# Calculated net spin moment per atom and band gap for crystals that contain oxygen

The table below covers 11 crystals that contain oxygen. The net spin moment per atom and band gap in it were calculated with r2SCAN+rVV10, using the unnamed plane-wave code. One thing to keep in mind: the structures were relaxed beforehand with a different method, rVV10. The mean atomic mass is set by the formula alone, and the calculations don't enter into it.

```
crystal,net moment per atom (μB),band gap (eV),mean atomic mass (u)
NiO (rock salt),1.00,0.952,37.35
MnFeH4O4 (P2/m),0.90,0.520,17.88
Cr3InCl4O4 (Pmm2),0.75,1.630,39.72
TiCrBr2O2 (Pmm2),0.67,0.000,48.61
TiCrCl2O2 (Pmm2),0.67,0.000,33.79
FeNiH4O4 (P2/m),0.60,0.588,18.26
CoCuH4O4 (P-1),0.40,0.532,19.05
NiCuH4O4 (P-1),0.30,1.195,19.03
CoAuH4O4 (P-1),0.24,0.000,32.39
FePtH4O4 (P2/m),0.21,0.000,31.90
VCuH4O4 (P-1),0.20,0.735,18.25
```

Net spin moment per atom and band gap don't seem to be connected in any clear way for these crystals. Take the 3 crystals that contain nickel. Their mean band gap is 0.912 eV. For the remaining crystals it's 0.427 eV.